For 11 sheets that contain selenium, the table reports the ionisation energy and minimum direct gap as calculated with rSCAN in GPAW 26.7.0. Before these calculations, a relaxation with PBE+D3(BJ) fixed the crystal structures.

```
crystal	form	ionisation energy (eV)	minimum direct gap (eV)
Cu2WSe2S2	single layer	5.7	1.891
WSe2	single layer	5.3	1.776
MoSeS	2 layers	6.1	1.691
MoSe2	single layer	5.6	1.622
HfSe2	single layer	6.7	1.568
MoTeSe	single layer	5.2	1.460
InSe	2 layers	6.0	1.438
ZrHf3Se4S4	single layer	6.1	0.998
BiSbTeSe2	2 layers	5.5	0.750
ZrHfSe4	2 layers	5.8	0.614
Sb2Te2Se	2 layers	4.9	0.532
```

Cu2WSe2S2 shows the largest minimum direct gap in the table, at 1.891 eV, while Sb2Te2Se shows the smallest minimum direct gap, at 0.532 eV. The ionisation energy and the minimum direct gap show no clear relation in this table. Averaged over the 3 crystals that contain tellurium, the minimum direct gap is 0.914 eV. The remaining crystals average 1.450 eV.